## Sheets that contain sulfur: density of states near the Fermi level and work function

Here we compare 6 sheets that contain sulfur. For each, the table gives the density of states near the Fermi level and work function. These were calculated with LDA, using GPAW. The crystal structures were relaxed beforehand with PBE+D3(BJ).

| crystal | form | DOS within 0.2 eV of the Fermi level (states/eV per atom) | work function (eV) |
|---|---|---|---|
| NbS2 | 3 layers | 0.8 | 6.431 |
| VS2 | 5 layers | 0.7 | 5.777 |
| MoSnS4 | single layer | 0.4 | 6.136 |
| MnS2 | turned 180°, S over Mn | 0.5 | 5.986 |
| Cr2SeS2 | parallel, S over a deeper S | 0.8 | 5.220 |
| ReMoS4 | single layer | 0.5 | 4.749 |

Compare the work function with the density of states near the Fermi level. No clear pattern connects the two in this table.